Below are the mean nearest-neighbour distance, work function and density of states near the Fermi level of 9 films with (0001) faces, all calculated with PBEsol using VASP.

```
crystal        crystal structure                     film  mean nearest-neighbour distance (Å)  work function (eV)  DOS within 0.2 eV of the Fermi level (states/eV per atom)
Ni3S2(0001)                  R32                   11.7 Å                                 2.20                 5.3                                                      0.767
VCrSi4(0001)                   –   8 Å, Cr at the surface                                 2.42                 4.5                                                      0.723
Li(0001)                       –  15 Å, Li at the surface                                 3.00                 3.3                                                      0.523
Sc2Zr3(0001)                   –  13 Å, Sc at the surface                                 3.09                 3.9                                                      1.240
Pt2Sn3(0001)            P6_3/mmc                   13.0 Å                                 2.72                 3.9                                                      0.430
Cu3Sn(0001)             P6_3/mmc                    4.2 Å                                 2.58                 4.5                                                      0.519
Co(0001)                       –  10 Å, Co at the surface                                 2.40                 5.1                                                      0.964
HfTi6Al(0001)                  –   9 Å, Al at the surface                                 2.74                 4.3                                                      1.424
LiZn3(0001)             P6_3/mmc                    4.3 Å                                 2.63                 3.8                                                      0.389
```

In this set, Sc2Zr3(0001) has the largest mean nearest-neighbour distance and Ni3S2(0001) the smallest mean nearest-neighbour distance, with values of 3.09 Å and 2.20 Å. Crystals with a larger mean nearest-neighbour distance mostly have a smaller work function. HfTi6Al(0001) does not follow this: its mean nearest-neighbour distance is larger than that of LiZn3(0001) (2.74 Å against 2.63 Å), yet its work function is larger (4.3 eV against 3.8 eV).